Elastic constant C44 and elastic constant C11 of crystals that contain germanium

The unnamed code was used to calculate the elastic constant C44 and elastic constant C11 of 10 crystals that contain germanium with HSE06, and the results were entered in the table.

```
crystal           structure  C44 (GPa)  C11 (GPa)
Ba6SiGeO2            P4/mmm       27.6      81.79
CdGeSe2              P4/mmm       27.8     114.02
Ca6SiGeO2            P4/mmm       55.4     136.85
SrCuAuGe2             I-4m2       44.6     142.87
ZrCoGe2              P4/nmm      109.6     253.45
TiNiGe         half-Heusler      107.0     270.15
CaGeO3     cubic perovskite      149.1     360.81
WGe2                 I4/mmm      181.2     383.73
RuMoGe                P-6m2       76.4     461.09
Mo3Ge                 Pm-3n      122.7     492.89
```

The crystals with the higher elastic constant C11 generally also had the higher elastic constant C44. Compared with ZrCoGe2, RuMoGe had a higher elastic constant C11, 461.09 GPa against 253.45 GPa, but a lower elastic constant C44, 76.4 GPa against 109.6 GPa, contrary to the tendency. No crystal in the table exceeded WGe2 in elastic constant C44, which came to 181.2 GPa, and none fell below Ba6SiGeO2, at 27.6 GPa. The calculations did not settle whether each of these crystals can be made. Some of them exist only on paper.